Carbon-doped crystals that contain nitrogen: substitution energy, change in volume per atom and distance to the site's neighbours

This table covers 11 carbon-doped crystals that contain nitrogen. For each of them it gives the substitution energy, change in volume per atom and distance to the site's neighbours. The values come from SevenNet-l3i5 calculations run in SevenNet.

```
crystal   crystal structure                     defect  substitution energy (eV)  change in volume (%)  mean distance to neighbours (Å)
Re2N               P6_3/mmc  C-doped, cell of 24 atoms                       0.1                 0.166                             2.18
Zr2Hf3N5               R-3m  C-doped, cell of 30 atoms                       1.3                 0.561                             2.26
ZrHfN2               P4/nmm  C-doped, cell of 32 atoms                       1.3                 0.456                             2.28
ZrHfTiN3               Imm2  C-doped, cell of 30 atoms                       1.4                 0.514                             2.23
Ti4NbN5                C2/m  C-doped, cell of 30 atoms                       1.4                 0.474                             2.15
ScZr3N4               Pm-3m  C-doped, cell of 32 atoms                       1.6                 0.592                             2.28
Ti5Ge3N            P6_3/mcm  C-doped, cell of 36 atoms                       1.8                 0.533                             2.18
Ge2SnN4                Imma  C-doped, cell of 28 atoms                       1.8                 0.271                             2.05
InN             zinc blende  C-doped, cell of 32 atoms                       2.2                 0.338                             2.17
Sc3AlN4                Cmmm  C-doped, cell of 32 atoms                       3.2                 0.543                             2.22
Ca2HN                 P-3m1  C-doped, cell of 36 atoms                       3.4                 1.398                             2.47
```

The distance to the site's neighbours ranges from 2.05 Å for C-doped Ge2SnN4 to 2.47 Å for C-doped Ca2HN. The table shows a tendency. A larger distance to the site's neighbours usually comes with a larger change in volume per atom. C-doped ZrHfN2 and C-doped Sc3AlN4 go against this tendency. C-doped ZrHfN2 has the larger distance to the site's neighbours, 2.28 Å against 2.22 Å. Yet its change in volume per atom is smaller, 0.456 % against 0.543 %.